# Lattice parameter a, density and band gap for a set of crystals with the cubic perovskite structure

The table below lists the lattice parameter a, density and band gap of 7 crystals with the cubic perovskite structure, calculated with PBE+U in VASP 6.6.1. The mean atomic mass is not a calculated result. It follows directly from the formula.

```
crystal  mean atomic mass (u)  a (Å)  density (g/cm³)  band gap (eV)
CsMgF3                     43   4.25              4.6            6.7
CsMnF3                     49   4.40              4.8            3.3
RbNiF3                     40   4.12              4.8            5.5
BaMoO3                     56   4.08              6.9            0.0
BaPbO3                     79   4.35              7.9            0.0
BaTaO3                     73   4.12              8.7            0.0
SnPbO3                     75   4.13              8.8            1.0
```

The 4 crystals that contain oxygen have a mean band gap of 0.2 eV. The others average 5.2 eV. Where band gap is larger, mean atomic mass is usually lower. Compare SnPbO3 with BaMoO3. The band gap of SnPbO3 is larger (1.0 eV against 0.0 eV), yet its mean atomic mass (75 u) is higher than that of BaMoO3 (56 u).